The following table gives the minimum direct gap and electron affinity of 15 films with (001) faces. The values are results of PBEsol calculations carried out in SIESTA 5.4.2. Structural relaxation preceded these calculations and was done with r2SCAN.

```
crystal       crystal structure    film  minimum direct gap (eV)  electron affinity (eV)
Sr2PdO3(001)               Immm  12.7 Å                     0.34                     2.2
AgReO4(001)              I4_1/a   5.7 Å                     2.15                     5.1
Y2HfO5(001)                Cmcm  16.1 Å                     3.68                     0.7
YWN3(001)                  C2/c  11.6 Å                     1.60                     3.8
TaInO4(001)                P2/c  10.3 Å                     2.63                     4.0
Sc2AlN3(001)             I4/mmm   6.5 Å                     0.65                     2.1
ZnSb(001)                  Pbca   8.1 Å                     0.82                     4.0
HfTiO4(001)                C2/m  19.4 Å                     3.24                     3.5
Ta2O5(001)                 C2/c  10.7 Å                     2.92                     5.2
MgH2(001)                rutile   4.5 Å                     3.33                     1.9
NaSb(001)                P2_1/c  16.4 Å                     0.78                     2.5
TiO2(001)              I4_1/amd   7.2 Å                     1.88                     4.4
LuVO4(001)               I4_1/a  11.0 Å                     2.52                     4.7
MgZnO2(001)            I4_1/amd  10.6 Å                     2.94                     2.8
Cu2S(001)              P4_32_12  13.0 Å                     1.11                     3.6
```

Y2HfO5(001) shows the largest minimum direct gap in the table (3.68 eV), Sr2PdO3(001) the smallest (0.34 eV). No clear relation between the minimum direct gap and the electron affinity appears in this table. With nearly equal minimum direct gap, 2.92 eV for Ta2O5(001) and 2.94 eV for MgZnO2(001), the two crystals differ clearly in electron affinity: 5.2 eV against 2.8 eV.